Table of calculated density of states near the Fermi level and work function: films with (001) faces

The table below lists the density of states near the Fermi level and work function of 11 films with (001) faces. All values were calculated with optB88-vdW in VASP. Before these calculations, the structures were relaxed with PBEsol.

\begin{tabular}{lrrrr}
\hline
crystal & crystal structure & film & DOS within 0.2 eV of the Fermi level (states/eV per atom) & work function (eV) \\
\hline
GeSb(001) & rock salt & 5.7 Å & 0.370 & 4.72 \\
Ta3Nb2C5(001) & – & 11 Å, Nb at the surface & 0.343 & 3.91 \\
ZrN(001) & rock salt & 9.1 Å & 0.488 & 2.48 \\
TiSi(001) & Pnma & 12.4 Å & 0.797 & 4.29 \\
NiSi(001) & P2\_13 & 11.2 Å & 0.347 & 4.92 \\
Fe(001) & bcc & 9.8 Å & 1.256 & 4.27 \\
NiGe(001) & Pnma & 8.6 Å & 0.499 & 4.71 \\
Al3GaTl(001) & – & 12 Å, Tl at the surface & 0.372 & 3.85 \\
ZrTi4N5(001) & Immm & 15.2 Å & 0.475 & 3.37 \\
Ta3V2C5(001) & – & 11 Å, V at the surface & 0.468 & 4.64 \\
WMo2(001) & Fmmm & 6.7 Å & 0.975 & 4.91 \\
\hline
\end{tabular}

No consistent pattern links the work function to the density of states near the Fermi level here. Although NiSi(001) and WMo2(001) share almost the same work function (4.92 eV against 4.91 eV), the density of states near the Fermi level of NiSi(001) is 0.347 states/eV per atom and that of WMo2(001) is 0.975 states/eV per atom. At the upper end of the work function values is NiSi(001), with 4.92 eV. At the lower end is ZrN(001), with 2.48 eV.